We calculated the substitution energy, distance to the site's neighbours and change in volume per atom of 14 point defects in crystals that contain silicon with PET-OMat-S+D3(BJ), using UPET 0.3.1. The results are collected in the table.

```
crystal	crystal structure	defect	substitution energy (eV)	mean distance to neighbours (Å)	change in volume (%)
Sc2Si2O7	C2/m	Sb-doped, cell of 33 atoms	6.735	1.963	2.734
Si3Ge3N8	R3	Al-doped, cell of 28 atoms	0.625	1.881	1.618
MgSiN2	Pna2_1	Ag-doped, cell of 32 atoms	4.557	2.263	1.573
SnSiO4	Cmmm	In-doped, cell of 24 atoms	2.069	2.112	1.558
Si3N4	P6_3/m	Ge-doped, cell of 28 atoms	2.599	1.826	1.515
SiC	P6_3mc	Rh-doped, cell of 32 atoms	4.208	1.986	1.133
Si3SnC4	P3m1	Sc-doped, +1.5% biaxial strain in the (0001) plane, cell of 32 atoms	-0.803	2.139	0.479
ZrPtSi	Pnma	Zn-doped, cell of 24 atoms	1.902	2.504	0.071
Ru4Si3Ge	R3	Mn-doped, cell of 32 atoms	0.429	2.668	-0.562
SiPbC2	R3m	Sb-doped, −1% biaxial strain in the (0001) plane, cell of 28 atoms	-1.210	2.110	-0.635
Ti5Pd3Si8	Pm	Ni-doped, cell of 32 atoms	0.311	2.488	-1.029
In2Si2O7	C2/m	Ti-doped, cell of 44 atoms	-3.036	2.013	-1.397
Si4SnC5	R3m	Ga-doped, cell of 40 atoms	-1.071	1.988	-1.517
SiGeSnN4	Pm	Ga-doped, cell of 28 atoms	-0.787	1.891	-2.169
```

The distance to the site's neighbours ranged from 1.826 Å for Ge-doped Si3N4 to 2.668 Å for Mn-doped Ru4Si3Ge. No clear trend linked the change in volume per atom to the distance to the site's neighbours in this set of crystals. The mean distance to the site's neighbours was 1.965 Å among the 4 crystals that contain nitrogen and 2.197 Å among the rest.

Each defect was neutral, and atoms were exchanged with the pure elements in computing its energy.